Calculated electron affinity, ionisation energy, band gap and surface energy of films that contain chlorine

In the table, 8 films that contain chlorine are given with their electron affinity, ionisation energy, band gap and surface energy, which were obtained from PBEsol calculations in the unnamed code.

```
crystal          crystal structure    film  electron affinity (eV)  ionisation energy (eV)  band gap (eV)  surface energy (J/m²)
CsNiCl3(11-20)            P6_3/mmc  14.2 Å                   4.695                     5.3          0.604                  0.182
Na2MnCl4(010)                 Pbam  17.6 Å                   3.339                     5.2          1.819                  0.264
Na3Ag2Cl5(010)                Immm  11.0 Å                   3.126                     5.2          2.049                  0.167
Ca2BrCl3(11-20)              P-6m2  11.8 Å                   2.120                     6.3          4.167                  0.119
Li2HCl(10-10)                 R-3m   5.8 Å                   1.713                     5.5          3.803                  0.216
Ca2NCl(11-20)                 R-3m   7.2 Å                   1.628                     2.9          1.289                  0.989
KNa2Cl3(010)                  Immm  11.8 Å                   1.486                     6.4          4.944                  0.124
CsCl(110)                CsCl type  11.5 Å                   0.964                     5.5          4.493                  0.168
```

For KNa2Cl3(010), a band gap of 4.944 eV is calculated, which is the largest in the table. The smallest band gap is that of CsNiCl3(11-20), 0.604 eV. Crystals with a larger band gap tend to have a higher ionisation energy as well. This does not hold for every pair. Na2MnCl4(010) has a larger band gap than CsNiCl3(11-20) (1.819 eV against 0.604 eV), but a lower ionisation energy (5.2 eV against 5.3 eV).